### A survey of crystals that contain cadmium by calculated band gaps

For 16 crystals that contain cadmium, the band gaps listed here were calculated with HSEsol, using VASP 6.6.1. All structures had first been relaxed with LDA. Unlike the other columns, the mean atomic mass comes from the formula, not from the calculations.

```
crystal,structure,mean atomic mass (u),band gap (eV)
MgZnCdHg3Te6,P1,131,1.0
HgCdSe2,P-4m2,118,0.6
ZnCd2Hg3Te6,Cm,138,0.8
Zn5CdTeSe3S2,Cm,72,1.7
CsCdF3,cubic perovskite,60,5.4
CdHgSeS,R3m,106,0.7
CsCd4As3,P4/mmm,101,0.7
Cd3SeS2,P3m1,80,1.7
Cd2TeSe,P3m1,108,1.0
Cd6Te2SeS3,P3m1,92,0.8
Cd4TeSe3,Cm,102,1.3
Cd6TeSe5,R3,100,1.5
Cd4HgSeS4,I-4m2,86,1.6
CdSe,wurtzite,96,1.6
Cd4PbSeS4,I-4m2,86,1.8
Mg2CdHg2S5,I-4m2,72,1.9
```

As a rule, the band gap tends to be smaller where the mean atomic mass is higher. Against this tendency, MgZnCdHg3Te6 has a higher mean atomic mass than CsCd4As3 (131 u against 101 u) but a larger band gap (1.0 eV against 0.7 eV). Across the table, the band gap is largest for CsCdF3 (5.4 eV) and smallest for HgCdSe2 (0.6 eV).